A table of band gap, ionisation energy and electron affinity for films with (0001) faces

The following table gives 8 films with (0001) faces together with their band gap, ionisation energy and electron affinity, as obtained from PBE0@PBE calculations run in GPAW 26.7.0. Keep in mind that a different method, PBEsol, was used to relax the crystal structures before these calculations were done.

```
crystal         crystal structure    film  band gap (eV)  ionisation energy (eV)  electron affinity (eV)
In2S3(0001)                  R-3c   8.8 Å          3.400                   7.843                   4.443
Al2S3(0001)                  R-3c   8.2 Å          4.090                   8.038                   3.948
In2O3(0001)                  R-3c   4.9 Å          3.396                   7.168                   3.773
SiO2(0001)                 P3_121   9.1 Å          6.397                  10.135                   3.738
Si3N4(0001)                P6_3/m   4.4 Å          3.410                   7.130                   3.719
Ga2O3(0001)                  R-3c   9.0 Å          5.421                   8.632                   3.211
CaMg2Bi2(0001)              P-3m1  22.8 Å          1.791                   4.364                   2.574
Ba3GaN3(0001)              P6_3/m   8.5 Å          2.156                   3.932                   1.776
```

As a rule, though not without exceptions, the crystals whose band gap is larger also have a higher ionisation energy. Si3N4(0001) and In2S3(0001) are an example that does not fit. Although the band gap of Si3N4(0001) is larger (3.410 eV, versus 3.400 eV for In2S3(0001)), its ionisation energy is lower (7.130 eV, versus 7.843 eV). At one end of the range is SiO2(0001), whose band gap is largest in the table at 6.397 eV, and at the other end is CaMg2Bi2(0001), whose band gap is smallest, at 1.791 eV. The mean band gap is 5.071 eV for the 3 crystals that contain oxygen and 2.969 eV for all other crystals in the table.